The minimum direct gap, maximum zone-centre phonon frequency without LO shift and minimum optical phonon frequency shown for these 12 crystals that contain silicon come from PBEsol calculations run in Quantum ESPRESSO.

```
crystal               minimum direct gap (eV)  max. phonon at Γ, no LO shift (cm⁻¹)  min. optical phonon at Γ (cm⁻¹)
SiO2 (C2)                                 5.8                                1179.1                            46.98
MgSiN2 (R-3m)                             5.1                                 763.4                           281.07
Si3N4 (I-43d)                             4.2                                 922.7                           272.66
SiC7 (P-43m)                              2.7                                1224.2                           522.19
SiC (P-6m2)                               2.7                                 891.8                           161.57
HfSi2GeO8 (Immm)                          2.5                                 912.9                            39.36
SiSe2 (P4_12_12)                          2.0                                 461.1                            38.27
ZnSiCS (R3m)                              1.9                                 676.6                           120.00
SiGe4SnN8 (R3m)                           1.9                                 906.1                           150.11
Si9Sn (I-4)                               1.1                                 496.6                           118.96
Si2Ge (C2/m)                              1.0                                 497.8                            98.28
Ca2Si (antifluorite)                      0.5                                 221.7                           192.46
```

In most cases, a crystal with a higher maximum zone-centre phonon frequency without LO shift also has a larger minimum direct gap. One exception is HfSi2GeO8. It has a higher maximum zone-centre phonon frequency without LO shift than MgSiN2, 912.9 cm⁻¹ against 763.4 cm⁻¹, but a smaller minimum direct gap, 2.5 eV against 5.1 eV. For Si3N4 and SiGe4SnN8, the maximum zone-centre phonon frequency without LO shift is close, at 922.7 cm⁻¹ and 906.1 cm⁻¹. The minimum direct gap, at 4.2 eV and 1.9 eV, is not. For the 3 crystals that contain nitrogen, the mean minimum direct gap comes to 3.7 eV. For the others it comes to 2.2 eV.